## Density and mean nearest-neighbour distance across crystals that contain tantalum

Let's look at 9 crystals that contain tantalum. We use VASP with SCAN to calculate their density and mean nearest-neighbour distance, and the table sums them up.

<table>
<tr><th>crystal</th><th>structure</th><th>density (g/cm³)</th><th>mean nearest-neighbour distance (Å)</th></tr>
<tr><td>Mg2ScTaO6</td><td>Pmm2</td><td>4.562</td><td>1.911</td></tr>
<tr><td>NaMg14Ta</td><td>P-6m2</td><td>2.556</td><td>3.058</td></tr>
<tr><td>TaAg3</td><td>P4/mmm</td><td>12.080</td><td>2.746</td></tr>
<tr><td>Ta4NbCr3C4</td><td>Pm</td><td>11.575</td><td>2.053</td></tr>
<tr><td>TaNbN2</td><td>Imm2</td><td>11.543</td><td>2.225</td></tr>
<tr><td>Ba2ScTaO6</td><td>Pmm2</td><td>7.053</td><td>2.149</td></tr>
<tr><td>Ba2TaBiO6</td><td>C2/m</td><td>8.047</td><td>2.168</td></tr>
<tr><td>TiTaAl6</td><td>Cmmm</td><td>5.216</td><td>2.695</td></tr>
<tr><td>TaSi2</td><td>P6_422</td><td>9.200</td><td>2.556</td></tr>
</table>

Density goes up and down with no clear relation to mean nearest-neighbour distance in these crystals. TaAg3 has the highest density in the table, 12.080 g/cm³, and NaMg14Ta has the lowest, 2.556 g/cm³.